Calculated longitudinal speed of sound, maximum zone-centre phonon frequency without LO shift and shear modulus for crystals that contain nitrogen

The table below gives the longitudinal speed of sound, maximum zone-centre phonon frequency without LO shift and shear modulus of 16 crystals that contain nitrogen, calculated with PBE in VASP.

```
crystal,structure,longitudinal speed of sound (km/s),"max. phonon at Γ, no LO shift (cm⁻¹)",shear modulus (GPa)
Al3SbPN,P3m1,5.366,676.8,23.58
In2AsN,P-4m2,4.214,384.9,25.04
HfNF,P-1,4.411,849.5,44.03
Hf3Si3N8,R3,5.641,897.2,58.38
AlGa2P2N,Cm,6.720,644.7,59.08
SiGe3N4O2,P1,6.454,955.4,61.51
Sc5AlN6,P31m,8.401,647.4,68.74
MgGeN2,R3m,7.240,794.0,68.76
MgSiN2,P3m1,9.282,1024.5,82.14
Al2InN3,P3m1,7.647,764.0,85.16
Y2ScInN4,C2/m,7.020,554.4,99.84
YSc2InN4,P2/m,7.605,594.7,115.91
Sc5InN6,Cmmm,8.678,567.5,136.94
LuSc2N3,Immm,7.441,543.9,147.98
Hf3TiCN3,P4mm,6.474,602.7,172.32
TiMoN2,Imm2,9.309,611.3,233.61
```

- There is a general tendency for the shear modulus to be higher where the longitudinal speed of sound is higher, although the pattern is not strict.
- An exception is Sc5AlN6 compared with Hf3TiCN3: although the longitudinal speed of sound of Sc5AlN6 is higher (8.401 km/s against 6.474 km/s), its shear modulus is lower (68.74 GPa against 172.32 GPa).
- In terms of shear modulus, TiMoN2 (233.61 GPa) and Al3SbPN (23.58 GPa) mark the two ends of the range.